The minimum direct gap, electron affinity and ionisation energy of 6 films that contain strontium are listed below. They were computed with VASP, using r2SCAN. The geometry of each crystal was relaxed beforehand, using LDA.

```
crystal,crystal structure,film,minimum direct gap (eV),electron affinity (eV),ionisation energy (eV)
SrAgAs(11-20),P6_3/mmc,4.4 Å,0.9,2.973,3.851
SrPb2S3(001),–,"9 Å, Pb at the surface",1.4,3.178,4.586
SrO(110),rock salt,7.2 Å,2.3,0.945,3.248
SrS(001),–,"9 Å, Sr at the surface",2.9,1.798,4.676
SrCa2S3(001),–,"9 Å, Ca at the surface",3.0,2.336,5.258
BaSrSnO4(001),–,"13 Å, Sr at the surface",3.5,1.265,4.776
```

The minimum direct gap ranges from 0.9 eV for SrAgAs(11-20) to 3.5 eV for BaSrSnO4(001). The table shows a link between the two properties. A larger minimum direct gap mostly comes with a higher ionisation energy. SrO(110) does not fit the pattern when set beside SrAgAs(11-20). Its minimum direct gap is larger (2.3 eV against 0.9 eV). Its ionisation energy is lower (3.248 eV against 3.851 eV).